## Outward shift of the neighbours, density of states near the Fermi level and defect formation energy for point defects in crystals that contain tantalum: calculated values

Listed below are 12 point defects in crystals that contain tantalum with their outward shift of the neighbours, density of states near the Fermi level and defect formation energy. All values were calculated with PBE in Quantum ESPRESSO.

```
crystal,crystal structure,defect,mean outward shift of neighbours (Å),DOS within 0.4 eV of the Fermi level (states/eV per atom),defect formation energy (eV)
Hf3TaNb2C6,P-3m1,"Hf vacancy (site 1 of 2), cell of 35 atoms",0.07,0.255,6.409
HfTa3C4,R-3m,"Hf vacancy, cell of 31 atoms",0.06,0.282,5.910
Ta3NbC4,Cmmm,"Ta vacancy (site 1 of 2), cell of 31 atoms",0.03,0.318,4.168
TiTaAl6,P4/mmm,"Al-on-Ta antisite, cell of 32 atoms",0.03,0.324,1.904
Ba3Ti2TaO9,P4/mmm,"O vacancy (site 4 of 4), cell of 29 atoms",0.19,0.329,5.821
Ta3B2,P4/mbm,"Ta vacancy (12-fold site), cell of 29 atoms",-0.03,0.343,2.103
TaC,P6_3/mmc,"Ta vacancy, cell of 31 atoms",0.05,0.347,3.243
Ta4C3,R3m,"Ta vacancy (site 2 of 4), cell of 27 atoms",-0.01,0.436,3.339
TaWMoN3,P3m1,"N vacancy (next to 3 Ta and 3 W), cell of 23 atoms",-0.01,0.441,1.868
TaNb2WC2,P3m1,"C vacancy (next to 3 Nb and 3 W), cell of 23 atoms",0.01,0.569,2.595
Ta,bcc,"Ta vacancy, cell of 31 atoms",-0.15,1.220,2.911
Ta7Nb,Im-3m,"Ta-on-Nb antisite, cell of 32 atoms",0.01,1.304,0.026
```

The largest outward shift of the neighbours in the table is found for the O vacancy in Ba3Ti2TaO9 (0.19 Å), and the smallest for the Ta vacancy in Ta (-0.15 Å). A tendency can be seen for the outward shift of the neighbours to be smaller where the density of states near the Fermi level is higher. Against this tendency, the C vacancy in TaNb2WC2 has a higher density of states near the Fermi level than the Ta vacancy in Ta3B2 (0.569 states/eV per atom against 0.343 states/eV per atom) and still a larger outward shift of the neighbours (0.01 Å against -0.03 Å). For the Al-on-Ta antisite in TiTaAl6 and the O vacancy in Ba3Ti2TaO9, the density of states near the Fermi level is nearly the same, 0.324 states/eV per atom against 0.329 states/eV per atom. Their outward shifts of the neighbours, however, are clearly different, 0.03 Å against 0.19 Å.